The table below lists the density, longitudinal speed of sound and estimated Vickers hardness of 11 crystals that contain gallium. All values were calculated with SevenNet-0 using SevenNet 0.13.0.

| crystal | density (g/cm³) | longitudinal speed of sound (km/s) | estimated Vickers hardness (GPa) |
|---|---|---|---|
| Al5GaAs2N4 (P31m) | 3.917 | 6.05 | 5 |
| Al2Ga2SbP3 (Pm) | 3.756 | 5.44 | 4 |
| AlGa3InP5 (Imm2) | 3.846 | 5.38 | 4 |
| AlGaIn3P5 (Imm2) | 4.120 | 5.00 | 4 |
| Ga4As3P (P-43m) | 4.841 | 4.60 | 4 |
| GaIn5As2N4 (P31m) | 6.184 | 4.25 | 4 |
| GaInAs2 (P-4m2) | 5.208 | 3.81 | 3 |
| Ga3InSb2AsP (Cm) | 5.106 | 3.68 | 3 |
| Ga5InSb3As3 (Cm) | 5.259 | 3.62 | 3 |
| Ga2InSb3 (Cm) | 5.326 | 3.23 | 2 |
| GaIn2Sb3 (Imm2) | 5.359 | 3.20 | 2 |

There is a tendency in the table for the longitudinal speed of sound to be lower where the density is higher. The tendency is not without exceptions. Compare GaIn5As2N4 with Ga5InSb3As3: the density of GaIn5As2N4, 6.184 g/cm³, is higher than the 5.259 g/cm³ of Ga5InSb3As3, and yet the longitudinal speed of sound of GaIn5As2N4, 4.25 km/s, is higher than that of Ga5InSb3As3, 3.62 km/s. Among the crystals in the table, GaIn5As2N4 has the highest density (6.184 g/cm³), and Al2Ga2SbP3 has the lowest density (3.756 g/cm³). The 4 crystals that contain aluminium have a mean density of 3.910 g/cm³, while the others average 5.326 g/cm³.